# Crystals of space group I2_12_12_1 that contain arsenic: minimum direct gap and lattice parameter a

The minimum direct gap and lattice parameter a were calculated for 6 crystals of space group I2_12_12_1 that contain arsenic. The method is LDA. The program is CP2K 2026.2.

| crystal | minimum direct gap (eV) | a (Å) |
|---|---|---|
| MgPbAsP | 0.3 | 5.93 |
| MgSnAsP | 1.0 | 5.89 |
| AlGaSbAs | 0.8 | 5.86 |
| MgGeAsP | 1.2 | 5.76 |
| MgSiAsP | 1.3 | 5.73 |
| AsNO | 3.6 | 4.74 |

The largest value of the lattice parameter a is 5.93 Å, for MgPbAsP. The smallest is 4.74 Å, for AsNO. The lattice parameter a and the minimum direct gap tend to move in opposite directions. A larger lattice parameter a mostly goes with a smaller minimum direct gap.

Compare MgSnAsP and AlGaSbAs. MgSnAsP has a larger lattice parameter a, 5.89 Å against 5.86 Å. Yet its minimum direct gap is larger, 1.0 eV against 0.8 eV. Consider MgSiAsP 5.73 Å, MgGeAsP 5.76 Å, MgSnAsP 5.89 Å, MgPbAsP 5.93 Å. One element goes down a group from each crystal to the next. The lattice parameter a rises every time.